For 9 crystals that contain nitrogen, we calculated formation energy and elastic constant C33 with PET-OMAD-S as implemented in UPET, and the results are collected below.

```
crystal     structure  formation energy (eV/atom)  C33 (GPa)
Zr2Ti4NbN7       R-3m                     −1.8256     389.94
TiTaN2            P-6                     −1.4866     594.12
Ti2Nb2CN3        P4mm                     −1.4132     597.90
ZrV2N3         I4/mmm                     −1.3539     426.32
YAl4N5           I4/m                     −1.2799     352.87
ScGaIn2N4        R-3m                     −0.4434     356.53
AlGa3P3N          R3m                     −0.4021     197.58
Ga4SbPN2        I-42m                     −0.0728     153.31
CuSbN2          I-42d                      0.4897     180.90
```

For most of these crystals, a higher elastic constant C33 goes along with a lower formation energy. The tendency does not hold for Ti2Nb2CN3 compared with Zr2Ti4NbN7. Although the elastic constant C33 of Ti2Nb2CN3 is higher, at 597.90 GPa against 389.94 GPa, its formation energy of −1.4132 eV/atom is higher than the −1.8256 eV/atom of Zr2Ti4NbN7.

Taking the 3 crystals that contain titanium on their own gives a mean formation energy of −1.5751 eV/atom, against −0.5104 eV/atom for the others. The formation energy runs from −1.8256 eV/atom for Zr2Ti4NbN7 up to 0.4897 eV/atom for CuSbN2.